# Minimum direct gaps of crystals of space group R-3m

Below are the minimum direct gaps of 10 crystals of space group R-3m. They were calculated with DSH. The program was VASP. The structures used here were not relaxed with the same method. Their relaxation had been done with r2SCAN. Mean atomic mass comes directly from the formula. The calculations do not produce it.

```
crystal  mean atomic mass (u)  minimum direct gap (eV)
LiAlO2                     16                    10.58
AlAgSe2                    73                     2.33
AlAgO2                     42                     4.95
ZnSnN2                     53                     1.95
ZnGeN2                     42                     2.61
ZnSiN2                     30                     4.69
ZnCN2                      26                     5.38
MgCN2                      16                     7.19
BaCN2                      44                     6.46
AlAgS2                     50                     3.32
```

Where the mean atomic mass is higher, the minimum direct gap is usually smaller. Compare BaCN2 with ZnSiN2. The mean atomic mass is higher for BaCN2 (44 u against 30 u). The minimum direct gap is larger for BaCN2 (6.46 eV against 4.69 eV). This runs against the tendency.